**Calculated minimum direct gaps of crystals of two elements**

The table lists the minimum direct gaps of 7 crystals of two elements, calculated with mTASK in VASP. Crystal structures were relaxed beforehand with PBEsol. Mean atomic masses are derived from the formulae and do not result from the calculations.

| crystal | minimum direct gap (eV) | mean atomic mass (u) |
|---|---|---|
| PbS (rock salt) | 1.5 | 119.63 |
| ZnO (P6_3/mmc) | 2.4 | 40.69 |
| BaSe3 (P-42_1m) | 1.9 | 93.56 |
| ZnS (P6_3/mmc) | 2.6 | 48.72 |
| BaTe3 (P-42_1m) | 1.2 | 130.03 |
| ZnSe (P6_3/mmc) | 1.2 | 72.18 |
| BaS3 (P-42_1m) | 2.6 | 58.38 |

Along the series BaS3 2.6 eV, BaSe3 1.9 eV, BaTe3 1.2 eV, the minimum direct gap decreases at each step down the group. The data show a general trend of minimum direct gap falling with increasing mean atomic mass. For PbS and ZnSe the trend does not hold: PbS has the higher mean atomic mass (119.63 u, 72.18 u for ZnSe), and its minimum direct gap of 1.5 eV is larger than the 1.2 eV of ZnSe. The minimum direct gap averages 2.2 eV over the 3 entries that contain sulfur and 1.7 eV over all other entries.